This table holds calculated net spin moment per atom and formation energy for 10 crystals of space group P-6m2 that contain platinum. The method was PBE, and the program was VASP 6.6.1.

```
crystal     net moment per atom (μB)  formation energy (eV/atom)
Ta4Ni9Pt3                        0.0                      -0.358
Ag4PtIr3                         0.1                       0.277
Ta3VCu3Pt9                       0.2                      -0.436
CoCu6Pt                          0.2                       0.045
Ni2CuPt                          0.3                       0.045
FePt9                            0.4                      -0.008
CoCuPt2                          0.6                      -0.082
Ni3Pt                            0.6                       0.054
Mn3AlPt12                        0.7                      -0.393
FeNi2Pt                          1.1                      -0.015
```

Knowing the net spin moment per atom of a crystal here says little about its formation energy. Of all entries, FeNi2Pt has the largest net spin moment per atom (1.1 μB) and Ta4Ni9Pt3 the smallest (0.0 μB).